Computed outward shift of the neighbours and defect formation energy of point defects in crystals that contain arsenic

The data cover 7 point defects in crystals that contain arsenic. For each one the table gives the outward shift of the neighbours and defect formation energy. We calculated them with PBE+D3(BJ), using CP2K.

```
crystal	crystal structure	defect	mean outward shift of neighbours (Å)	defect formation energy (eV)
GaInAsN	P3m1	In-on-Ga antisite, cell of 36 atoms	0.212	-0.20
Ga5SbAs4	Cm	Sb-on-As antisite (site 2 of 4), cell of 30 atoms	0.139	0.51
Al3Ga3As2P4	Pmm2	As-on-Al antisite (site 1 of 3), cell of 24 atoms	0.129	2.59
SnAs	rock salt	Sn vacancy, cell of 31 atoms	0.047	1.66
BaAg2As2	I4/mmm	Ba vacancy, cell of 24 atoms	-0.049	3.78
As4Se3S3	–	Se vacancy (site 3 of 3), sheet, cell of 29 atoms	-0.102	1.29
GaIn2SbAs2	P3m1	In vacancy (next to 4 As), cell of 23 atoms	-0.385	2.65
```

As a rule of thumb, a larger outward shift of the neighbours comes with a lower defect formation energy in this table. Some crystals do not follow it. The trend does not hold for the As-on-Al antisite in Al3Ga3As2P4 and the Se vacancy in As4Se3S3. Outward shift of the neighbours: 0.129 Å for the As-on-Al antisite in Al3Ga3As2P4, -0.102 Å for the Se vacancy in As4Se3S3. Defect formation energy: 2.59 eV for the As-on-Al antisite in Al3Ga3As2P4, 1.29 eV for the Se vacancy in As4Se3S3. So the As-on-Al antisite in Al3Ga3As2P4 has the larger outward shift of the neighbours, but its defect formation energy is higher. The largest outward shift of the neighbours belongs to the In-on-Ga antisite in GaInAsN (0.212 Å). The smallest outward shift of the neighbours belongs to the In vacancy in GaIn2SbAs2 (-0.385 Å). The defects are neutral. Their energies are for atoms exchanged with the pure elements.